**Films that contain phosphorus: ionisation energy, minimum direct gap and electron affinity**

Calculations with HSE06@PBE in GPAW gave the ionisation energy, minimum direct gap and electron affinity of the 12 films that contain phosphorus listed here. Structural relaxation had been done earlier with r2SCAN, and those structures were used as input.

| crystal | crystal structure | film | ionisation energy (eV) | minimum direct gap (eV) | electron affinity (eV) |
|---|---|---|---|---|---|
| BiPO4(001) | Cmcm | 3.6 Å | 8.183 | 4.79 | 3.58 |
| Ga5P4N(100) | Imm2 | 3.7 Å | 6.364 | 3.02 | 3.42 |
| AlIn2P3(010) | Cc | 3.5 Å | 6.006 | 2.92 | 3.09 |
| GaInP2(11-20) | P3m1 | 4.0 Å | 6.101 | 2.70 | 3.50 |
| AlBPN(11-20) | P3m1 | 11.1 Å | 5.419 | 2.32 | 3.10 |
| InP(11-20) | wurtzite | 10.4 Å | 5.694 | 1.92 | 3.78 |
| Ga2In3P5(100) | C2 | 18.0 Å | 4.919 | 1.83 | 3.14 |
| AlInSbP(11-20) | R3m | 8.6 Å | 5.391 | 1.72 | 3.68 |
| Ga3As2P(010) | Imm2 | 5.9 Å | 5.588 | 1.49 | 4.59 |
| Ga6Sb2AsP3(100) | C2 | 12.3 Å | 5.227 | 1.44 | 3.80 |
| Ga2AsP(11-20) | R3m | 5.9 Å | 5.594 | 1.21 | 4.63 |
| HgP4(010) | P2_1/c | 10.4 Å | 5.231 | 1.06 | 4.17 |

BiPO4(001) had the largest minimum direct gap in the table (4.79 eV), and HgP4(010) had the smallest minimum direct gap (1.06 eV). A higher ionisation energy generally went together with a larger minimum direct gap. Ga2AsP(11-20) and Ga2In3P5(100) did not follow this tendency. Ga2AsP(11-20) had the higher ionisation energy of the two (5.594 eV against 4.919 eV), but its minimum direct gap of 1.21 eV was smaller than the 1.83 eV of Ga2In3P5(100).